Below, volume per atom and degree of spin polarisation near the Fermi level for 8 crystals that contain ruthenium. All of it was calculated in the unnamed plane-wave code at the PBE level.

| crystal | structure | volume per atom (Å³) | degree of spin polarisation (%) |
|---|---|---|---|
| Ca2HfRuO6 | C2/m | 12.427 | 100 |
| Rb2RuF6 | P-3m1 | 17.635 | 100 |
| Ag2Ir3Ru5 | Cmmm | 14.731 | 0 |
| Co3RuN | C2 | 11.062 | 52 |
| NbRuO4 | Cmmm | 11.459 | 45 |
| Ag2Pt3Ru5 | Cmmm | 15.051 | 0 |
| VRuN2 | P4/mmm | 9.442 | 47 |
| AlRuO3 | cubic perovskite | 10.171 | 23 |

In this table, degree of spin polarisation near the Fermi level and volume per atom show no clear relation.

PBE tends to give slightly larger volumes than measured, so the densities here are likely slightly too low.